Values: surface energy and mean nearest-neighbour distance of 9 films with (111) faces, obtained from PET-OMAD-S calculations run in UPET.

```
crystal,crystal structure,film,surface energy (J/m²),mean nearest-neighbour distance (Å)
NiSi2(111),fluorite,15.7 Å,1.141,2.3079
TiPt3(111),Cu3Au type,13.5 Å,1.789,2.6574
HgPt3(111),Cu3Au type,6.9 Å,1.206,2.7632
Ca2Si(111),antifluorite,12.4 Å,0.490,3.0611
LuIn3(111),Cu3Au type,5.2 Å,0.722,3.0805
Cs2SnI6(111),Fm-3m,13.3 Å,0.040,3.1113
YSn3(111),Cu3Au type,10.7 Å,0.473,3.1413
LaIn3(111),Cu3Au type,8.1 Å,0.652,3.2468
K(111),bcc,7.6 Å,0.108,4.3823
```

Crystals with a higher surface energy mostly have a smaller mean nearest-neighbour distance. Compare LaIn3(111) and Cs2SnI6(111): the surface energy is 0.652 J/m² against 0.040 J/m², so higher for LaIn3(111), but the mean nearest-neighbour distance of LaIn3(111), 3.2468 Å, is larger than the 3.1113 Å of Cs2SnI6(111). The surface energy is highest for TiPt3(111), at 1.789 J/m², and lowest for Cs2SnI6(111), at 0.040 J/m².